### Mean nearest-neighbour distance and formation energy for a set of crystals of space group Cmmm that contain tungsten

Listed here are 11 crystals of space group Cmmm that contain tungsten together with their mean nearest-neighbour distance and formation energy. The calculations used PET-OMat-S as implemented in UPET 0.3.1. Mean atomic masses come straight from the formulas, not from the calculations.

| crystal | mean atomic mass (u) | mean nearest-neighbour distance (Å) | formation energy (eV/atom) |
|---|---|---|---|
| TiWN | 82 | 2.0170 | -0.73 |
| Nb2Cr3WN6 | 51 | 2.1008 | -0.50 |
| NbW2MoSi8 | 65 | 2.6312 | -0.40 |
| CrWSi4 | 58 | 2.5441 | -0.32 |
| WMoSi2Ge2 | 80 | 2.6487 | -0.19 |
| TaW | 182 | 2.7996 | -0.06 |
| TaW3 | 183 | 2.7534 | -0.05 |
| TiW | 116 | 2.7462 | -0.01 |
| Fe2NiW2 | 108 | 2.5625 | 0.11 |
| FeW | 120 | 2.6162 | 0.16 |
| AgW | 146 | 2.6978 | 0.65 |

At the top of the range in mean nearest-neighbour distance stands TaW with 2.7996 Å. At the bottom stands TiWN with 2.0170 Å. As a rule, the entries with a larger mean nearest-neighbour distance are also those with a higher mean atomic mass. The trend does not hold for NbW2MoSi8 and TiWN. Although the mean nearest-neighbour distance of NbW2MoSi8 is larger (2.6312 Å versus 2.0170 Å), its mean atomic mass is lower (65 u versus 82 u).

Some of these crystals exist only on paper, and calculations like these cannot show which ones can be made.